This table covers 11 crystals of space group Cm. The columns give density, formation energy and volume per atom, calculated with PBEsol in CP2K.

| crystal | density (g/cm³) | formation energy (eV/atom) | volume per atom (Å³) |
|---|---|---|---|
| Sc2AlGaS5O | 3.30 | -1.626 | 18.26 |
| Ge3Sn2TeSe2S2 | 5.29 | -0.335 | 25.29 |
| Ni3SiSn3 | 7.92 | -0.155 | 16.78 |
| HfSiCN | 8.88 | -0.639 | 10.87 |
| Si3Ge5 | 4.17 | 0.028 | 22.25 |
| SiGe2C | 4.70 | 0.350 | 16.36 |
| Pt2Pb3SeS4 | 8.97 | -0.353 | 22.56 |
| Al5CoCu | 4.28 | -0.202 | 14.27 |
| AlGaIn2O6 | 5.91 | -2.012 | 11.86 |
| ScIn3O6 | 6.16 | -2.009 | 13.09 |
| TaNb2VO10 | 5.17 | -2.606 | 13.26 |

Pt2Pb3SeS4 has the highest density in the table, 8.97 g/cm³. The lowest density belongs to Sc2AlGaS5O, with 3.30 g/cm³. Here the volume per atom says little about the density. No clear trend is seen. Density in g/cm³ = 1.6605 × (mean atomic mass in u) / (volume per atom in Å³). Compare Si3Ge5 and Pt2Pb3SeS4. The volume per atom is 22.25 Å³ and 22.56 Å³, nearly equal. The density is 4.17 g/cm³ and 8.97 g/cm³, clearly different. The mean density is 4.50 g/cm³ for the 3 crystals that contain aluminium. It is 6.41 g/cm³ for the rest.